# Minimum direct gap, ionisation energy and electron affinity: results for films with (101) faces

This table covers 11 films with (101) faces. Listed are minimum direct gap, ionisation energy and electron affinity, calculated at the r2SCAN level with VASP 6.6.1. Before the calculations, each structure was relaxed with PBEsol.

```
crystal,crystal structure,film,minimum direct gap (eV),ionisation energy (eV),electron affinity (eV)
Sc2BiBrO4(101),P4/mmm,7.2 Å,3.401,5.58,2.34
Sc2BiSeBrO3(101),–,"7 Å, Se at the surface",3.289,6.52,3.58
HfO2(101),P4_2/nmc,8.8 Å,4.929,7.08,2.33
InTlSe2(101),I4/mcm,10.4 Å,1.727,4.99,3.44
NaGaTe2(101),I4/mcm,10.4 Å,1.344,5.16,3.97
GeO2(101),rutile,9.7 Å,2.329,7.76,5.43
Bi2SeO2(101),I4/mmm,3.7 Å,2.349,5.26,3.27
LaBiSe2O(101),P4/nmm,7.9 Å,0.269,4.37,4.10
BaZn2As2(101),I4/mmm,11.7 Å,0.802,4.64,3.93
BaSrCl4(101),P4/mmm,4.1 Å,5.751,7.33,1.58
Zr4HfO10(101),I4/m,8.5 Å,4.502,6.62,2.18
```

The table shows a tendency for minimum direct gap to be smaller where electron affinity is larger. An exception: GeO2(101) has an electron affinity of 5.43 eV against 3.93 eV for BaZn2As2(101), so the larger value, but a minimum direct gap of 2.329 eV against 0.802 eV, which is larger. Of all entries, BaSrCl4(101) shows the largest minimum direct gap and LaBiSe2O(101) the smallest: 5.751 eV against 0.269 eV.